Calculated volume per atom and density for crystals that contain nickel

Using UPET 0.3.1, the volume per atom and density of the 9 crystals that contain nickel collected in this table were computed with PET-OMat-S.

```json
[
  {"crystal": "FeNiPt2", "structure": "R3m", "volume per atom (Å³)": 13.768, "density (g/cm³)": 15.22},
  {"crystal": "Ni4Pt3IrSi8", "structure": "Pm", "volume per atom (Å³)": 13.734, "density (g/cm³)": 9.35},
  {"crystal": "MnCoNiPd", "structure": "Pmm2", "volume per atom (Å³)": 12.747, "density (g/cm³)": 9.09},
  {"crystal": "NiAgO2", "structure": "P6_3/mmc", "volume per atom (Å³)": 11.984, "density (g/cm³)": 6.88},
  {"crystal": "NiPtRu2", "structure": "Pmmm", "volume per atom (Å³)": 13.569, "density (g/cm³)": 13.95},
  {"crystal": "Al3CoNi2", "structure": "P-3m1", "volume per atom (Å³)": 11.915, "density (g/cm³)": 5.98},
  {"crystal": "MnFeCo2Ni2", "structure": "P4mm", "volume per atom (Å³)": 11.065, "density (g/cm³)": 8.65},
  {"crystal": "Fe2CoNi2Pd3", "structure": "Amm2", "volume per atom (Å³)": 12.921, "density (g/cm³)": 9.76},
  {"crystal": "Fe2Co7Ni", "structure": "P3m1", "volume per atom (Å³)": 10.784, "density (g/cm³)": 8.98}
]
```

Crystals with a larger volume per atom tend to have a higher density as well. One deviation concerns NiAgO2 and Fe2Co7Ni, where the volume per atom is larger for NiAgO2 (11.984 Å³, compared with 10.784 Å³ for Fe2Co7Ni) but the density of NiAgO2 (6.88 g/cm³) is lower than that of Fe2Co7Ni (8.98 g/cm³). To obtain the density in g/cm³, the mean atomic mass in u is divided by the volume per atom in Å³ and the result is multiplied by 1.6605. Despite nearly equal volume per atom (13.768 Å³ for FeNiPt2, 13.734 Å³ for Ni4Pt3IrSi8), these two crystals differ clearly in density (15.22 g/cm³ and 9.35 g/cm³).